## Ionisation energy, band gap and surface energy in films with (100) faces

Values of ionisation energy, band gap and surface energy are given for 8 films with (100) faces. All were obtained from PBEsol+D3(BJ) calculations performed with SIESTA 5.4.2.

| crystal | crystal structure | film | ionisation energy (eV) | band gap (eV) | surface energy (J/m²) |
|---|---|---|---|---|---|
| ZnO(100) | P4_2/mnm | 8.3 Å | 5.8 | 1.39 | 1.17 |
| AlIn2Sb3(100) | I-4m2 | 4.6 Å | 4.7 | 1.07 | 0.66 |
| Si3GeO8(100) | Cmmm | 9.1 Å | 7.7 | 2.74 | 2.05 |
| ZnHgF4(100) | Cmmm | 14.0 Å | 7.8 | 1.82 | 0.65 |
| Zn3SeS2(100) | Imm2 | 9.6 Å | 6.0 | 2.46 | 0.82 |
| Cd2TeSe(100) | Pmn2_1 | 6.7 Å | 5.6 | 1.93 | 0.51 |
| In2PBr(100) | Pmn2_1 | 4.1 Å | 5.2 | 1.22 | 0.36 |
| ZnCdO2(100) | Pmn2_1 | 10.2 Å | 5.6 | 0.78 | 1.38 |

Si3GeO8(100) has the largest band gap in the table, 2.74 eV. The smallest value, 0.78 eV, belongs to ZnCdO2(100). Crystals with a larger band gap generally have a higher ionisation energy as well. Zn3SeS2(100) departs from this tendency: its band gap is larger than that of ZnHgF4(100) (2.46 eV against 1.82 eV), yet its ionisation energy is lower (6.0 eV against 7.8 eV).